I run PET-OMat-S calculations in UPET 0.3.1 for 8 crystals that contain aluminium, and the table shows the resulting mean nearest-neighbour distance and formation energy.

```
crystal      structure  mean nearest-neighbour distance (Å)  formation energy (eV/atom)
AlInCdTe2S2         C2                                 2.47                     -0.5983
AlGaIn2Se6          R3                                 2.61                     -0.5111
Al6Sb2AsP3          C2                                 2.46                     -0.3925
Al2NiCu             Cm                                 2.50                     -0.3910
Al2Ni           I4/mmm                                 2.56                     -0.3883
AlCu3           I4/mmm                                 2.57                     -0.1884
Al6Co           I4/mmm                                 2.66                     -0.1593
AlSn3            P-6m2                                 3.19                      0.1403
```

- I see a tendency for the formation energy to be higher in crystals whose mean nearest-neighbour distance is larger.
- AlGaIn2Se6 and Al2NiCu go against this: AlGaIn2Se6 has the larger mean nearest-neighbour distance (2.61 Å against 2.50 Å), yet its formation energy is lower, -0.5111 eV/atom against -0.3910 eV/atom.
- Al6Sb2AsP3 has the smallest mean nearest-neighbour distance, 2.46 Å, and AlSn3 the largest, 3.19 Å.